### Computed density of states near the Fermi level, Fermi velocity and density for a set of crystals of space group Amm2

Here you find 12 crystals of space group Amm2 with their density of states near the Fermi level, Fermi velocity and density, each calculated with PBE in VASP.

```json
[
  {"crystal": "Cd2TeSe", "DOS within 0.2 eV of the Fermi level (states/eV per atom)": 0.171, "mean Fermi velocity (×10⁵ m/s)": 3.8, "density (g/cm³)": 6.3},
  {"crystal": "TaNbB2", "DOS within 0.2 eV of the Fermi level (states/eV per atom)": 0.232, "mean Fermi velocity (×10⁵ m/s)": 5.8, "density (g/cm³)": 10.7},
  {"crystal": "Hg2TeSe", "DOS within 0.2 eV of the Fermi level (states/eV per atom)": 0.385, "mean Fermi velocity (×10⁵ m/s)": 5.7, "density (g/cm³)": 8.7},
  {"crystal": "FeNiB2", "DOS within 0.2 eV of the Fermi level (states/eV per atom)": 0.389, "mean Fermi velocity (×10⁵ m/s)": 3.4, "density (g/cm³)": 7.1},
  {"crystal": "FePdB2", "DOS within 0.2 eV of the Fermi level (states/eV per atom)": 0.393, "mean Fermi velocity (×10⁵ m/s)": 3.6, "density (g/cm³)": 8.2},
  {"crystal": "YCoC2", "DOS within 0.2 eV of the Fermi level (states/eV per atom)": 0.402, "mean Fermi velocity (×10⁵ m/s)": 2.3, "density (g/cm³)": 5.9},
  {"crystal": "CoAgB2", "DOS within 0.2 eV of the Fermi level (states/eV per atom)": 0.438, "mean Fermi velocity (×10⁵ m/s)": 2.8, "density (g/cm³)": 7.6},
  {"crystal": "LuFeC2", "DOS within 0.2 eV of the Fermi level (states/eV per atom)": 0.528, "mean Fermi velocity (×10⁵ m/s)": 2.3, "density (g/cm³)": 9.1},
  {"crystal": "VSi", "DOS within 0.2 eV of the Fermi level (states/eV per atom)": 0.557, "mean Fermi velocity (×10⁵ m/s)": 4.4, "density (g/cm³)": 5.0},
  {"crystal": "Zr2CoAg", "DOS within 0.2 eV of the Fermi level (states/eV per atom)": 0.868, "mean Fermi velocity (×10⁵ m/s)": 2.1, "density (g/cm³)": 7.8},
  {"crystal": "La2CdSi", "DOS within 0.2 eV of the Fermi level (states/eV per atom)": 1.076, "mean Fermi velocity (×10⁵ m/s)": 2.0, "density (g/cm³)": 6.0},
  {"crystal": "ZrNbZn2", "DOS within 0.2 eV of the Fermi level (states/eV per atom)": 1.126, "mean Fermi velocity (×10⁵ m/s)": 2.8, "density (g/cm³)": 7.4}
]
```

The density of states near the Fermi level and the Fermi velocity mostly move in opposite directions: where the density of states near the Fermi level is higher, the Fermi velocity is usually lower. Compare VSi and FeNiB2: the density of states near the Fermi level is 0.557 states/eV per atom for VSi and 0.389 states/eV per atom for FeNiB2, while the Fermi velocity is 4.4 ×10⁵ m/s and 3.4 ×10⁵ m/s. So VSi has the higher density of states near the Fermi level but a higher Fermi velocity. Compare Hg2TeSe and Cd2TeSe as well. Of the two, Hg2TeSe shows the higher density of states near the Fermi level, 0.385 states/eV per atom against 0.171 states/eV per atom, and still its Fermi velocity of 5.7 ×10⁵ m/s is higher than the 3.8 ×10⁵ m/s of Cd2TeSe. Split the table into the 4 crystals that contain boron and the rest. The mean density of states near the Fermi level is 0.363 states/eV per atom in the first group and 0.639 states/eV per atom in the second. With densities of states near the Fermi level of 0.385 states/eV per atom and 0.389 states/eV per atom, Hg2TeSe and FeNiB2 are close in density of states near the Fermi level, yet their Fermi velocities (5.7 ×10⁵ m/s against 3.4 ×10⁵ m/s) are clearly apart. ZrNbZn2 has the highest density of states near the Fermi level in the table, 1.126 states/eV per atom, and Cd2TeSe has the lowest, 0.171 states/eV per atom.

Expect slightly low densities here, because PBE usually overestimates the volume a little.